We calculated the mean nearest-neighbour distance, density and band gap of 7 crystals of space group Imm2 with r2SCAN. The calculations were run in the unnamed code, and the results are collected in the table below. The mean atomic mass is given from the formula of each crystal. No calculation of the structure enters it.

```
crystal,mean atomic mass (u),mean nearest-neighbour distance (Å),density (g/cm³),band gap (eV)
ZnHg2TeS2,109.7,2.4652,6.850,0.2
MgCdHg3S5,89.9,2.5256,5.926,0.7
In2BAs3,77.5,2.2836,5.649,0.2
TiTaNbC3,59.6,2.1953,9.123,0.0
BaTi2PbO6,53.6,2.0164,6.939,2.7
Nb2V2CN3,42.7,2.1150,7.172,0.0
ScGa2N3,37.7,1.9718,5.072,2.8
```

Broadly, the mean atomic mass follows the mean nearest-neighbour distance: a larger mean nearest-neighbour distance mostly goes with a higher mean atomic mass. MgCdHg3S5 and ZnHg2TeS2 show an exception. The mean nearest-neighbour distance is larger for MgCdHg3S5 (2.5256 Å, against 2.4652 Å for ZnHg2TeS2), yet the mean atomic mass of MgCdHg3S5 is lower: 89.9 u against 109.7 u. Among these crystals the mean nearest-neighbour distance is largest for MgCdHg3S5 and smallest for ScGa2N3, with values of 2.5256 Å and 1.9718 Å.